This table collects 10 crystals of three elements. Their density and mean nearest-neighbour distance were calculated with MACE at the MACE-MPA-0 level. No calculation was needed for the mean atomic mass, because it is set by the formula of each crystal.

```
crystal          structure  density (g/cm³)  mean atomic mass (u)  mean nearest-neighbour distance (Å)
ZrTiO4            I4_1/amd             4.42                  33.8                                 1.87
MgZnO2                  C2             4.11                  30.4                                 1.99
Rb2CO3            P6_3/mcm             3.56                  38.5                                 1.86
CaCo2As2            I4/mmm             6.17                  61.6                                 2.49
HfSn3O8              P-4m2             7.90                  55.2                                 2.05
MgFe2O4             spinel             4.17                  28.6                                 2.03
Pt5SiSn             P4/mmm            16.37                 160.3                                 2.57
FeNi2Pt3            P4/mmm            15.35                 126.4                                 2.66
Ge2SnSe3              C2/m             5.72                  83.5                                 2.85
CsTlBr3   cubic perovskite             4.67                 115.4                                 3.19
```

As a rule of thumb for this set, the higher the mean atomic mass, the larger the mean nearest-neighbour distance, with some exceptions. One exception is Rb2CO3. Its mean atomic mass is higher than that of MgFe2O4 (38.5 u against 28.6 u), yet its mean nearest-neighbour distance is smaller (1.86 Å against 2.03 Å). Among the crystals in the table, CsTlBr3 has the largest mean nearest-neighbour distance at 3.19 Å, and Rb2CO3 has the smallest at 1.86 Å.